The table below collects the density and volume per atom for 9 crystals that contain nitrogen, computed with PBE in the unnamed code. The mean atomic mass column isn't a calculated result, since it simply follows from the formula.

| crystal | density (g/cm³) | mean atomic mass (u) | volume per atom (Å³) |
|---|---|---|---|
| LaNbN3 (R3c) | 6.65 | 55 | 13.67 |
| Ga3SbN2 (P6mm) | 6.17 | 60 | 16.10 |
| Ru2Si2N (P6/mmm) | 6.08 | 54 | 14.87 |
| AlInSbN2 (Pmm2) | 3.07 | 58 | 31.56 |
| Mg2Si3N (P-3m1) | 2.66 | 24 | 15.26 |
| Al6N (P3m1) | 2.72 | 25 | 15.36 |
| Ni3N2 (P6/mmm) | 5.07 | 41 | 13.36 |
| HfN2 (cubic Laves) | 10.90 | 69 | 10.49 |
| HfB3N (R-3m) | 7.78 | 45 | 9.60 |

There's a trend here: go to a larger volume per atom and the density tends to be lower. Take Ga3SbN2 and Mg2Si3N, though. The volume per atom of Ga3SbN2 is larger, 16.10 Å³ to 15.26 Å³, but its density, at 6.17 g/cm³, is higher than the 2.66 g/cm³ of Mg2Si3N. Here Ga3SbN2 has more room per atom than Mg2Si3N, yet it is denser. The reason is mass: on average its atoms weigh 60 u, compared with 24 u for Mg2Si3N. Since density is mean atomic mass divided by volume per atom, that settles it.